Formation energy, elastic constant C11, static permittivity and electronic permittivity of crystals that contain bromine

This entry collects calculated values of the formation energy, elastic constant C11, static permittivity and electronic permittivity for 6 crystals that contain bromine. All calculations were carried out in Quantum ESPRESSO at the PBE level.

```
crystal            formation energy (eV/atom)  C11 (GPa)  static relative permittivity  electronic relative permittivity
SrBr2 (fluorite)                        -2.24      57.25                           9.3                             3.274
Na4BrCl3 (I4/mmm)                       -1.79      44.15                           7.2                             2.567
K2IBr (P4/mmm)                          -1.64      35.02                          12.3                             3.028
Rb2IBr (P4/mmm)                         -1.67      29.23                          10.2                             2.997
Rb3BrCl2 (P-6m2)                        -1.91      19.50                           5.8                             2.358
Cs3BrCl2 (P-6m2)                        -1.95      16.04                           6.4                             2.439
```

At the upper end of the elastic constant C11 values stands SrBr2, with 57.25 GPa. At the lower end stands Cs3BrCl2, with 16.04 GPa. Taken as a whole, the data suggest that a higher elastic constant C11 is usually accompanied by a higher electronic permittivity.

An exception is Na4BrCl3 compared with K2IBr: its elastic constant C11 is higher, 44.15 GPa against 35.02 GPa, yet its electronic permittivity, 2.567, is lower than the 3.028 of K2IBr. Of the crystals listed, 3 contain chlorine. Their elastic constant C11 averages 26.56 GPa, while the remaining crystals average 40.50 GPa.